Below you'll find mean nearest-neighbour distance and effective electron mass of 6 crystals of space group Pmm2 that contain nitrogen, as calculated with PBE in VASP.

```
crystal       mean nearest-neighbour distance (Å)  electron mass (mₑ)
YScAlInN4                                    2.21               0.684
Sc2GaInN4                                    2.21               0.447
Sc5In3N8                                     2.26               0.341
Y2Sc3AlIn2N8                                 2.26               0.344
YSc3In2N6                                    2.28               0.391
Y2Sc3In3N8                                   2.31               0.266
```

By and large, the effective electron mass is smaller for crystals whose mean nearest-neighbour distance is larger. An exception shows up with YSc3In2N6, whose mean nearest-neighbour distance of 2.28 Å is larger than that of Sc5In3N8 (2.26 Å). Its effective electron mass, 0.391 mₑ, is nonetheless larger than the 0.341 mₑ of Sc5In3N8.